Listed below are 10 point defects in crystals that contain ruthenium together with their distance to the site's neighbours and change in volume per atom. All values were obtained from PBE calculations performed in CP2K.

| crystal | crystal structure | defect | mean distance to neighbours (Å) | change in volume (%) |
|---|---|---|---|---|
| LaRu2SbO6 | R3 | 8.33% N | 1.7971 | 2.2 |
| RuO2 | P4_2/mnm | W-doped, cell of 24 atoms | 1.9366 | 1.2 |
| BaRu2As2 | I4/mmm | 10% Si | 2.3535 | -0.6 |
| LaRu2P2 | I4/mmm | 25% Ag | 2.4963 | 3.4 |
| NiRu | R-3m | 25% Pt, −0.8% biaxial strain in the (0001) plane | 2.6064 | 3.6 |
| RuSb2 | Pnnm | Ir-doped, −2.4% biaxial strain in the (001) plane, cell of 24 atoms | 2.6611 | 0.9 |
| CuRu3 | P-6m2 | 25% Ag | 2.7457 | 2.3 |
| ZrTiRuN3 | P3m1 | 16.7% S | 2.7698 | 12.2 |
| IrRu5 | P-6m2 | 20% Ag | 2.8332 | 4.8 |
| SrNbRu2Si2 | P4mm | 25% Bi | 2.8681 | 5.2 |

A larger change in volume per atom goes, for most of the crystals, with a larger distance to the site's neighbours. LaRu2SbO6 with 8.33% N and BaRu2As2 with 10% Si run against the tendency: with a change in volume per atom of 2.2 % against -0.6 %, LaRu2SbO6 with 8.33% N has the larger change in volume per atom, whereas its distance to the site's neighbours, 1.7971 Å against 2.3535 Å, is smaller. LaRu2P2 with 25% Ag and Ir-doped RuSb2 also do not follow the tendency. The change in volume per atom of LaRu2P2 with 25% Ag is 3.4 % and that of Ir-doped RuSb2 is 0.9 %, so LaRu2P2 with 25% Ag has the larger change in volume per atom. Its distance to the site's neighbours, however, is 2.4963 Å, which is smaller than the 2.6611 Å of Ir-doped RuSb2.